**Ionisation energy and minimum direct gap: films with (0001) faces**

Below are 8 films with (0001) faces, each with its ionisation energy and minimum direct gap as calculated with WC in Quantum ESPRESSO. Before these calculations, the structures had been relaxed with PBE.

```
crystal         crystal structure                     film  ionisation energy (eV)  minimum direct gap (eV)
In2Rh4S9(0001)                  –   8 Å, In at the surface                   5.339                      1.0
HfC(0001)                P6_3/mmc                    7.0 Å                   4.071                      0.9
Rh2S3(0001)                     –   8 Å, Rh at the surface                   5.158                      0.5
Lu2SO2(0001)                    –   12 Å, S at the surface                   7.225                      2.4
Lu2SeO2(0001)                   –  12 Å, Se at the surface                   5.980                      1.3
Al2Rh4S9(0001)                  –   8 Å, Al at the surface                   6.070                      1.2
Lu2O3(0001)                     –   12 Å, O at the surface                   6.654                      3.9
Si3N4(0001)                P6_3/m                    7.3 Å                   5.795                      1.8
```

Crystals with a higher ionisation energy mostly have a larger minimum direct gap too. Compare Al2Rh4S9(0001) and Si3N4(0001). The ionisation energy of Al2Rh4S9(0001) is higher, 6.070 eV against 5.795 eV, but its minimum direct gap is smaller: 1.2 eV against 1.8 eV.